## Data set on films with (11-20) faces, with band gap and electron affinity

The table lists band gap and electron affinity for 20 films with (11-20) faces, all calculated with AM05 in SIESTA. The crystal structures had been relaxed with PBE beforehand.

```
crystal            crystal structure              film  band gap (eV)  electron affinity (eV)
CsMgCl3(11-20)              P6_3/mmc            11.2 Å           5.03                     1.5
Li3LaSeC(11-20)                 P3m1             8.1 Å           1.37                     1.6
Si2GeSn(11-20)                  P3m1   6.1 Å, H-capped           1.89                     3.0
AlInAs2(11-20)                   R3m             4.2 Å           1.86                     3.5
Al4SbAs2P(11-20)                 R3m             4.1 Å           1.92                     3.5
Cd4SeS3(11-20)                  P3m1             4.2 Å           2.58                     3.5
Ga2BiP(11-20)                    R3m             8.4 Å           0.73                     3.6
Al2BiAs(11-20)                  P3m1            10.7 Å           0.80                     3.6
Ga5SbAs4(11-20)                  R3m             8.3 Å           1.05                     3.7
Ga3SbAs2(11-20)                 P3m1             8.4 Å           0.97                     3.7
CdZnS2(11-20)                   P3m1             8.0 Å           2.33                     3.8
Si(11-20)                        R-3  11.8 Å, H-capped           0.58                     3.8
Ga2InSbAs2(11-20)               P3m1            10.7 Å           0.76                     3.9
Al3AsP2(11-20)                  P3m1             7.9 Å           1.25                     4.1
AlAuO2(11-20)               P6_3/mmc             7.3 Å           0.73                     4.2
In3As2P(11-20)                  P3m1             6.5 Å           0.63                     4.3
In5AsP4(11-20)                   R3m             6.4 Å           0.70                     4.3
Al2InSb3(11-20)                 P3m1             6.7 Å           0.19                     4.5
AlGaSbAs(11-20)                  R3m             6.4 Å           0.18                     4.6
AlH3(11-20)                     R-3c            11.2 Å           1.47                     4.9
```

In most pairs of crystals, the one with the larger electron affinity had the smaller band gap. AlH3(11-20) and Si(11-20) did not fit the tendency. AlH3(11-20) had the larger electron affinity, 4.9 eV against 3.8 eV, and still the larger band gap, 1.47 eV against 0.58 eV. In electron affinity, the table spanned 1.5 eV (CsMgCl3(11-20)) to 4.9 eV (AlH3(11-20)).